## Films that contain cadmium: minimum direct gap, ionisation energy and electron affinity from calculation

Using GPAW with local orbitals at the PBEsol level, the minimum direct gap, ionisation energy and electron affinity were worked out for 15 films that contain cadmium, as the table shows.

| crystal | crystal structure | film | minimum direct gap (eV) | ionisation energy (eV) | electron affinity (eV) |
|---|---|---|---|---|---|
| Zn2CdTe2Se(11-20) | P3m1 | 4.3 Å | 2.5 | 5.515 | 3.016 |
| MgCdTe2(11-20) | R3m | 6.9 Å | 2.0 | 5.492 | 3.544 |
| MgCdTeS(11-20) | – | 8 Å, Te at the surface | 1.4 | 5.118 | 3.732 |
| ZnCdTeSe(11-20) | P3m1 | 8.5 Å | 1.6 | 5.476 | 3.848 |
| Cd2HgTe2Se(11-20) | P3m1 | 6.8 Å | 1.2 | 5.207 | 3.972 |
| MgCdSeS(11-20) | – | 8 Å, Se at the surface | 2.1 | 6.060 | 3.986 |
| Cd5Te2S3(110) | – | 10 Å, Te at the surface | 0.9 | 4.943 | 4.006 |
| CdS(11-20) | wurtzite | 6.2 Å | 2.1 | 6.150 | 4.085 |
| Zn2Cd3S5(010) | Cm | 7.9 Å | 1.9 | 6.077 | 4.154 |
| CdHgTeS(11-20) | P3m1 | 6.6 Å | 1.4 | 5.582 | 4.166 |
| Cd5Se2S3(110) | – | 10 Å, Se at the surface | 1.4 | 5.722 | 4.320 |
| CdSe(10-10) | wurtzite | 7.4 Å | 1.4 | 5.748 | 4.372 |
| MgCdS2(110) | P4/mmm | 15.9 Å | 1.2 | 4.960 | 4.673 |
| Cd5S3O2(110) | – | 10 Å, O at the surface | 0.7 | 5.450 | 4.709 |
| Cd2SeS(110) | P4/mmm | 5.5 Å | 1.6 | 5.417 | 4.721 |

No crystal in the table exceeded the minimum direct gap of Zn2CdTe2Se(11-20), which came to 2.5 eV, and none fell below the 0.7 eV of Cd5S3O2(110). The ionisation energy and the minimum direct gap tended to go up together in this table. One exception was Zn2Cd3S5(010) compared with Zn2CdTe2Se(11-20). Its ionisation energy was higher, at 6.077 eV versus 5.515 eV, but its minimum direct gap, at 1.9 eV, was smaller than the 2.5 eV of Zn2CdTe2Se(11-20).